The lattice parameter a and density of 7 crystals of space group Pmmn that contain oxygen were calculated with CHGNet 0.3.0 by means of the chgnet package. The values are reported in the table below. The column of mean atomic masses is derived from the formulae and does not depend on the calculations.

| crystal | mean atomic mass (u) | a (Å) | density (g/cm³) |
|---|---|---|---|
| Ta2O5 | 63.13 | 3.897 | 7.4 |
| ZrHfO4 | 55.62 | 3.618 | 8.0 |
| Nb2O5 | 37.97 | 3.886 | 4.3 |
| MgCu2O3 | 33.23 | 4.050 | 5.3 |
| V2O5 | 25.98 | 3.641 | 3.3 |
| LiMnO2 | 23.47 | 2.874 | 4.0 |
| Li2VAlO4 | 19.48 | 4.149 | 3.2 |

The largest lattice parameter a in the table is found for Li2VAlO4 (4.149 Å), and the smallest lattice parameter a for LiMnO2 (2.874 Å). When the entries are compared, no systematic connection is found between the lattice parameter a and the density. Although ZrHfO4 and V2O5 hardly differ in the lattice parameter a, at 3.618 Å and 3.641 Å, a clear difference is seen in the density, at 8.0 g/cm³ and 3.3 g/cm³.